# Crystals of space group P3m1 compared by elastic constant C11, formation energy and elastic constant C44

The table below gives the elastic constant C11, formation energy and elastic constant C44 of 10 crystals of space group P3m1, calculated with SevenNet-l3i5 in SevenNet. These results do not tell us whether each crystal can be made. Some of them exist only as calculations.

```
crystal      C11 (GPa)  formation energy (eV/atom)  C44 (GPa)
HfTi4NbN6       423.56                     -1.6219     144.24
TaMoN           354.16                     -0.5099      71.56
NbVC            294.98                     -0.4099      68.61
Ce2LuScO6       172.56                     -3.3529      52.14
LaSc2BiO6       155.72                     -2.7654      44.69
Al2In4As3N3      85.24                     -0.0190      21.74
AlBBiAs          81.29                      0.2688      20.98
Mg2SeS           75.88                     -1.3263      15.79
MgZnCdSe3        73.40                     -0.8464      14.63
MgCd2Hg3S6       74.86                     -0.5112      13.01
```

- The elastic constant C44 runs from 13.01 GPa for MgCd2Hg3S6 up to 144.24 GPa for HfTi4NbN6.
- In most cases, going to a crystal with a higher elastic constant C11 also brings a higher elastic constant C44.
- MgCd2Hg3S6 and MgZnCdSe3 run against this: MgCd2Hg3S6 has the higher elastic constant C11 (74.86 GPa against 73.40 GPa), yet its elastic constant C44 is lower (13.01 GPa against 14.63 GPa).
- The 3 crystals that contain nitrogen have a mean elastic constant C44 of 79.18 GPa. For the others the mean is 32.84 GPa.